### Change in volume per atom, distance to the site's neighbours and maximum gap near the Fermi level of iodine-doped crystals that contain sulfur: calculated values

For 10 iodine-doped crystals that contain sulfur, the change in volume per atom, distance to the site's neighbours and maximum gap near the Fermi level given here were obtained from calculations with PBE, performed in the unnamed code.

```
crystal       crystal structure                     defect  change in volume (%)  mean distance to neighbours (Å)  max. gap near the Fermi level (eV)
Al2S3                        Cc  I-doped, cell of 30 atoms                  4.23                            2.756                                 1.9
ZnS                         R3m  I-doped, cell of 30 atoms                  5.10                            2.818                                 1.8
Zn3SeS2                    P3m1  I-doped, cell of 48 atoms                  2.49                            2.794                                 1.5
ZnCd2S3                    Imm2  I-doped, cell of 30 atoms                  4.44                            2.953                                 1.2
Mg4ZnHgSe2S4                 Cm  I-doped, cell of 24 atoms                  5.31                            2.937                                 1.1
HgS                      P3_221  I-doped, cell of 24 atoms                  2.86                            2.882                                 1.0
CdS                      P6_3mc  I-doped, cell of 48 atoms                  2.46                            3.027                                 0.8
ZrSn3S8                    R-3m  I-doped, cell of 48 atoms                  1.94                            3.052                                 0.6
Zn4Cd2Te3S3                  Cm  I-doped, cell of 36 atoms                  1.39                            2.911                                 0.5
SnPbTeS                     R3m  I-doped, cell of 28 atoms                  1.29                            3.398                                 0.3
```

The change in volume per atom ranges from 1.29 % for I-doped SnPbTeS to 5.31 % for I-doped Mg4ZnHgSe2S4. In general, the change in volume per atom tends to be larger where the maximum gap near the Fermi level is larger. I-doped Al2S3 and I-doped Mg4ZnHgSe2S4 do not follow the tendency. The maximum gap near the Fermi level is 1.9 eV for I-doped Al2S3 and 1.1 eV for I-doped Mg4ZnHgSe2S4, so larger for I-doped Al2S3, while the change in volume per atom of I-doped Al2S3 (4.23 %) is smaller than that of I-doped Mg4ZnHgSe2S4 (5.31 %).